**Calculated surface energy, ionisation energy, mean nearest-neighbour distance and band gap of films with (110) faces**

Listed here are surface energy, ionisation energy, mean nearest-neighbour distance and band gap for 9 films with (110) faces. They were obtained from calculations with the unnamed code at the PBEsol level.

```
crystal        crystal structure    film  surface energy (J/m²)  ionisation energy (eV)  mean nearest-neighbour distance (Å)  band gap (eV)
CuCl(110)            zinc blende  11.2 Å                   -0.1                     5.4                               2.2347           1.54
Na2PS3(110)                 C2/m  16.7 Å                    0.2                     5.0                               2.2907           2.75
TlBi(110)            zinc blende   4.8 Å                    0.2                     4.3                               2.9387           0.37
PbSe(110)              rock salt   4.4 Å                    0.3                     4.8                               2.8172           1.53
InP(110)             zinc blende  10.4 Å                    0.7                     5.2                               2.5275           1.00
In2Ge2O7(110)               C2/m  15.7 Å                    0.9                     7.4                               1.8268           1.66
LaTaO4(110)               Cmc2_1   7.6 Å                    1.0                     5.8                               1.9782           3.92
GaAlN2(110)               P4/mmm   4.1 Å                    1.2                     4.5                               2.0316           1.13
SiO2(110)                 rutile  11.9 Å                    1.3                     8.0                               1.7298           3.97
```

The band gap ranges from 0.37 eV for TlBi(110) to 3.97 eV for SiO2(110). In general, the band gap is larger where the ionisation energy is higher. The relation is a tendency, not a rule. The tendency does not hold for CuCl(110) compared with Na2PS3(110). With a higher ionisation energy (5.4 eV, against 5.0 eV for Na2PS3(110)), CuCl(110) has a smaller band gap, 1.54 eV against 2.75 eV. A mean band gap of 3.18 eV is found for the 3 crystals that contain oxygen, and one of 1.39 eV for the rest.